# Films that contain rubidium: maximum atomic spin moment and electron affinity

For 6 films that contain rubidium, the maximum atomic spin moment and electron affinity were calculated with PBEsol in VASP. The results are listed in the table below.

```
crystal           crystal structure   film  max. spin moment of an atom (μB)  electron affinity (eV)
RbGdS2(11-20)                  R-3m  8.1 Å                              6.79                     2.7
RbGdSe2(11-20)                 R-3m  8.4 Å                              6.79                     3.1
AmRbO2F2(11-20)                R-3m  6.3 Å                              4.41                     3.5
RbFeS2(001)                    C2/c  4.8 Å                              2.33                     4.4
Rb2CuBr2Cl2(100)               Cmce  8.1 Å                              0.46                     4.6
RbCuBr3(010)                   Pbcn  6.1 Å                              0.41                     4.9
```

Crystals with a larger maximum atomic spin moment tend to have a smaller electron affinity.